### Volume per atom, formation energy and density for a set of crystals of space group Cmmm

The table below lists the volume per atom, formation energy and density of 9 crystals of space group Cmmm. All values were calculated with PBE in GPAW.

```
crystal     volume per atom (Å³)  formation energy (eV/atom)  density (g/cm³)
Al8CoCuRh2                  16.5                     -0.4464             4.57
ZrHfSi2                     18.0                     -0.5135             7.53
Zr2Ag                       20.9                      0.0390             7.70
ZrHfCo4Si4                  13.5                     -0.7732             7.59
CuGe3Te4                    25.0                     -0.0324             6.57
ZrGa2                       18.0                     -0.5805             7.09
ZrTeO4                      13.7                     -2.0884             5.69
ZrTiO4                      11.8                     -3.1700             4.75
Ge3SnSe4                    23.9                     -0.2610             5.68
```

In most cases, a larger volume per atom goes together with a higher formation energy. ZrGa2 is an exception to this trend: its volume per atom is larger than that of Al8CoCuRh2 (18.0 Å³ against 16.5 Å³), yet its formation energy is lower (-0.5805 eV/atom against -0.4464 eV/atom).